# Net spin moment per atom and mean nearest-neighbour distance for a set of crystals of two elements

Calculations with PBE in VASP were carried out for 10 crystals of two elements, and the resulting net spin moment per atom and mean nearest-neighbour distance are tabulated below.

```
crystal   structure  net moment per atom (μB)  mean nearest-neighbour distance (Å)
Ce2Sb        I4/mmm                       0.5                               3.2094
Ti3Ag    Cu3Au type                       0.2                               2.8938
Ce2Zn17        R-3m                       0.1                               2.6555
FePt2         P-3m1                       1.2                               2.6505
HfFe2      P6_3/mmc                       1.0                               2.5921
Fe3Pd2       I4/mmm                       1.8                               2.5275
Co3Tc    Cu3Au type                       0.4                               2.5221
FeNi3        I4/mmm                       1.1                               2.5034
Fe4N          Pm-3m                       2.0                               2.0533
Fe4C          Pm-3m                       1.6                               2.0383
```

The net spin moment per atom ranges from 0.1 μB for Ce2Zn17 to 2.0 μB for Fe4N. As a rule, though not without exceptions, the mean nearest-neighbour distance is smaller for those crystals whose net spin moment per atom is larger. An exception to this is found in FePt2 and Co3Tc. The net spin moment per atom of FePt2 is larger (1.2 μB against 0.4 μB), yet its mean nearest-neighbour distance is larger, at 2.6505 Å compared with 2.5221 Å. A second departure from the trend is seen for Ce2Sb and Ce2Zn17. Here the larger net spin moment per atom is held by Ce2Sb, at 0.5 μB as opposed to 0.1 μB, whereas its mean nearest-neighbour distance of 3.2094 Å is larger than the value of 2.6555 Å calculated for Ce2Zn17.